Point defects in crystals that contain oxygen: substitution energy and distance to the site's neighbours

In this exercise we examine 12 point defects in crystals that contain oxygen. The table reports their substitution energy and distance to the site's neighbours, each calculated with PET-OMat-S as implemented in UPET.

```
crystal    crystal structure                      defect  substitution energy (eV)  mean distance to neighbours (Å)
MgZnSn2O6                 R3  Al-doped, cell of 40 atoms                     -2.74                             1.94
Li6ZnO4             P4_2/nmc  Al-doped, cell of 44 atoms                     -2.56                             1.82
AlGaO3                   R3c  Ti-doped, cell of 40 atoms                     -2.35                             2.01
MgZnO2                  R-3m  Al-doped, cell of 32 atoms                     -1.69                             1.98
Ag3SeNO3                 R3c  Sn-doped, cell of 32 atoms                     -0.64                             2.01
Ta2O5                   Cmmm  Hf-doped, cell of 28 atoms                     -0.17                             2.07
Sc2Si2O7                C2/m  Hf-doped, cell of 33 atoms                      0.96                             2.10
MgZnCdO3              P2_1/m  Cu-doped, cell of 24 atoms                      1.26                             2.25
Mg2ZnCdO4             P4/mmm  Na-doped, cell of 32 atoms                      2.32                             2.38
Na3BiO4                 P2/c  Hg-doped, cell of 32 atoms                      2.67                             2.48
GaInO3              P6_3/mmc  Cd-doped, cell of 30 atoms                      3.26                             2.21
ThGeO4              I4_1/amd  Ta-doped, cell of 36 atoms                      5.46                             2.20
```

The distance to the site's neighbours is largest for Hg-doped Na3BiO4, which reaches 2.48 Å, and smallest for Al-doped Li6ZnO4, which has 1.82 Å. A higher substitution energy is generally accompanied by a larger distance to the site's neighbours in this table. One exception is Ta-doped ThGeO4. Its substitution energy of 5.46 eV exceeds the 2.32 eV of Na-doped Mg2ZnCdO4, while its distance to the site's neighbours, at 2.20 Å, is smaller than that of Na-doped Mg2ZnCdO4, at 2.38 Å. We treat the defects as neutral and give their energies for the exchange of atoms with the pure elements.